Data set: crystals of space group P-6m2 and their elastic constant C11, density and volume per atom

The table lists 7 crystals of space group P-6m2 together with their elastic constant C11, density and volume per atom. All values were calculated with PBEsol in SIESTA 5.4.2.

```
crystal	C11 (GPa)	density (g/cm³)	volume per atom (Å³)
HfNbN2	560.64	11.38	10.9
HfMoN2	547.23	11.64	10.8
MgZnNF	182.92	4.27	11.9
In2CO	164.83	6.83	15.7
BaPbP	68.65	6.65	31.2
Ba3SeS2	67.62	4.63	33.2
RbBa2PCl2	44.95	3.72	34.3
```

There is a general trend between the elastic constant C11 and the volume per atom. It is not strict, but a higher elastic constant C11 mostly means a smaller volume per atom. HfNbN2 and HfMoN2 run against this tendency. Although HfNbN2 has the higher elastic constant C11 (560.64 GPa, compared with 547.23 GPa for HfMoN2), its volume per atom of 10.9 Å³ is larger than the 10.8 Å³ of HfMoN2. The elastic constant C11 ranges from 44.95 GPa for RbBa2PCl2 to 560.64 GPa for HfNbN2. So HfNbN2 has the highest value, and RbBa2PCl2 has the lowest.